### Crystals of space group C2/m and their volume per atom and density

For 11 crystals of space group C2/m, the table gives volume per atom and density. The values come from PBE calculations run in VASP. The column of mean atomic mass is taken from the formulas alone.

| crystal | volume per atom (Å³) | density (g/cm³) | mean atomic mass (u) |
|---|---|---|---|
| SiB2 | 9.9 | 2.78 | 17 |
| Li3Cd2Pb2 | 26.1 | 6.00 | 94 |
| MgGe2 | 21.2 | 4.42 | 57 |
| TbW2Si3 | 16.9 | 10.00 | 102 |
| TaNb2O5 | 11.8 | 7.88 | 56 |
| B4F | 8.0 | 2.60 | 12 |
| Ti2TeS | 22.8 | 4.65 | 64 |
| SrAg2B2 | 17.7 | 6.10 | 65 |
| Si3Sn4 | 25.8 | 5.14 | 80 |
| La4H | 30.7 | 6.02 | 111 |
| Al3BN2 | 13.7 | 2.42 | 20 |

On the whole, density follows mean atomic mass: where the mean atomic mass is higher, the density tends to be higher. Si3Sn4 and TaNb2O5 go against this: Si3Sn4 has the higher mean atomic mass of the two (80 u against 56 u), yet its density is lower, 5.14 g/cm³ against 7.88 g/cm³. Although the atoms of Si3Sn4 are heavier than those of TaNb2O5, each takes up 25.8 Å³ against 11.8 Å³. Since density is mean atomic mass divided by volume per atom, this larger volume makes Si3Sn4 the less dense crystal. Similar mean atomic masses (57 u for MgGe2, 56 u for TaNb2O5) do not bring similar densities here: 4.42 g/cm³ against 7.88 g/cm³. Averaged over the 4 crystals that contain boron, the density is 3.47 g/cm³. The remaining crystals average 6.30 g/cm³.